### Table: formation energy, effective electron mass and effective hole mass of crystals of space group P2_1

The 10 crystals of space group P2_1 in the following table were each treated with PBEsol in GPAW, and the table shows the calculated formation energy, effective electron mass and effective hole mass.

```
crystal	formation energy (eV/atom)	electron mass (mₑ)	hole mass (mₑ)
ZrSiO4	-2.95	1.3	1.7
SiGeAs2O	-0.52	0.3	0.5
SiCO4	-1.82	0.6	2.5
Na5AlSe2S2	-1.11	0.2	1.7
AlNO4	-1.06	0.6	3.4
Cs2HgI4	-1.25	0.4	0.6
SiGeO4	-2.19	0.6	2.7
Na5InSe2S2	-1.00	0.2	0.6
SiAsPO7	-1.88	0.6	2.4
Mg2SiGeN4	-0.96	0.3	1.6
```

Crystals with a larger effective electron mass tend to have a lower formation energy, although the trend is not perfect. Compare SiGeAs2O with Na5AlSe2S2: SiGeAs2O has the larger effective electron mass (0.3 mₑ against 0.2 mₑ) but the higher formation energy (-0.52 eV/atom against -1.11 eV/atom).